## Calculated maximum shift of a host atom, maximum gap near the Fermi level and outward shift of the neighbours for point defects in crystals that contain titanium

The table summarizes the maximum shift of a host atom, maximum gap near the Fermi level and outward shift of the neighbours computed for 10 point defects in crystals that contain titanium, using the r2SCAN method as implemented in VASP.

| crystal | crystal structure | defect | max. shift of a host atom (Å) | max. gap near the Fermi level (eV) | mean outward shift of neighbours (Å) |
|---|---|---|---|---|---|
| TiCoSb | half-Heusler | Ti vacancy, cell of 23 atoms | 0.0 | 0.337 | 0.004 |
| TiO2 | Pbcn | Ti vacancy, cell of 23 atoms | 0.3 | 1.503 | 0.151 |
| Ba2SrTi3O9 | Amm2 | Ti vacancy (site 1 of 2), cell of 29 atoms | 0.4 | 1.914 | 0.175 |
| BaTiO3 | Pm | Ti vacancy, cell of 29 atoms | 0.3 | 2.259 | 0.201 |
| ZrTiO4 | Pc | O vacancy (site 3 of 4), cell of 23 atoms | 0.2 | 2.333 | 0.017 |
| Hf4Ti2SiGeO16 | P-4m2 | Ti-on-Hf antisite (site 1 of 3), cell of 24 atoms | 0.0 | 2.711 | -0.027 |
| Ba2HfTiO6 | Fm-3m | Ti-on-Hf antisite, cell of 40 atoms | 0.1 | 2.741 | -0.058 |
| Zr3TiO8 | Immm | Ti-on-Zr antisite (site 1 of 2), cell of 36 atoms | 0.2 | 2.901 | -0.089 |
| MgTiO3 | C2/m | O vacancy (site 2 of 3), cell of 29 atoms | 0.2 | 3.100 | 0.171 |
| HfTiO4 | P2_12_12 | Hf-on-Ti antisite, cell of 24 atoms | 0.1 | 3.400 | 0.075 |

- The outward shifts of the neighbours range from -0.089 Å for the Ti-on-Zr antisite in Zr3TiO8 to 0.201 Å for the Ti vacancy in BaTiO3.
- In most cases, the outward shift of the neighbours is larger where the maximum shift of a host atom is larger.
- An exception is provided by the Ti-on-Zr antisite in Zr3TiO8 and the Ti vacancy in TiCoSb: the Ti-on-Zr antisite in Zr3TiO8 has the larger maximum shift of a host atom (0.2 Å against 0.0 Å), yet its outward shift of the neighbours is smaller (-0.089 Å against 0.004 Å).
- When the crystals are divided according to whether they contain hafnium, mean outward shifts of the neighbours of -0.003 Å (for the 3 that do) and 0.090 Å (for the others) are obtained.